**Crystals that contain molybdenum: density of states near the Fermi level and Fermi velocity**

Listed below are 9 crystals that contain molybdenum. For each, the density of states near the Fermi level and Fermi velocity were calculated with r2SCAN, using VASP. The crystal structures had been relaxed with PBEsol before these calculations.

| crystal | DOS within 0.2 eV of the Fermi level (states/eV per atom) | mean Fermi velocity (×10⁵ m/s) |
|---|---|---|
| TiMoH (Amm2) | 0.6 | 4.2 |
| WMo3 (Cmmm) | 0.5 | 7.7 |
| Co3Mo (Cu3Au type) | 0.5 | 3.0 |
| NbMo2 (Fmmm) | 0.5 | 8.3 |
| NiMoSi (half-Heusler) | 0.5 | 1.9 |
| VMoN2 (P-3m1) | 0.5 | 5.0 |
| TaMoN2 (P-3m1) | 0.4 | 6.3 |
| NbMoN2 (P-3m1) | 0.4 | 6.3 |
| ZrMoP2 (Imm2) | 0.2 | 2.8 |

The highest Fermi velocity in the table belongs to NbMo2, at 8.3 ×10⁵ m/s. The lowest belongs to NiMoSi, at 1.9 ×10⁵ m/s. No clear link between the density of states near the Fermi level and the Fermi velocity appears in these data.